Results for crystals that contain zinc: mean nearest-neighbour distance and effective hole mass

For 13 crystals that contain zinc, we calculated the mean nearest-neighbour distance and effective hole mass with PBEsol, using VASP. The results are collected in the following table.

| crystal | structure | mean nearest-neighbour distance (Å) | hole mass (mₑ) |
|---|---|---|---|
| MgZn4CdO6 | P3 | 1.98 | 0.5 |
| Zn2GeO3 | P3m1 | 1.99 | 2.3 |
| Zn2GaAgO4 | P2/m | 2.01 | 0.6 |
| NaZnHCl2 | Pmmm | 2.30 | 1.2 |
| Zn3SiGe2P6 | C2 | 2.31 | 0.2 |
| Zn3TeS2 | Cmc2_1 | 2.38 | 0.4 |
| Zn4PbSeS4 | R3m | 2.39 | 0.4 |
| Zn4TeSe3 | P-43m | 2.48 | 0.2 |
| Mg2Zn3CdSe6 | P3m1 | 2.49 | 0.4 |
| Zn2CdTeSe2 | P3m1 | 2.49 | 0.2 |
| Zn6Te5Se | P31m | 2.55 | 0.2 |
| Zn3CdTe3Se | Pmm2 | 2.56 | 0.2 |
| Mg3Zn2Se5 | C2/m | 2.66 | 0.4 |

The mean nearest-neighbour distance is largest for Mg3Zn2Se5 (2.66 Å) and smallest for MgZn4CdO6 (1.98 Å). In most cases, the crystal with the larger effective hole mass has the smaller mean nearest-neighbour distance. An exception: Mg2Zn3CdSe6 has an effective hole mass of 0.4 mₑ and Zn3SiGe2P6 one of 0.2 mₑ, so the effective hole mass of Mg2Zn3CdSe6 is larger. Even so, the mean nearest-neighbour distance of Mg2Zn3CdSe6 (2.49 Å) is larger than that of Zn3SiGe2P6 (2.31 Å).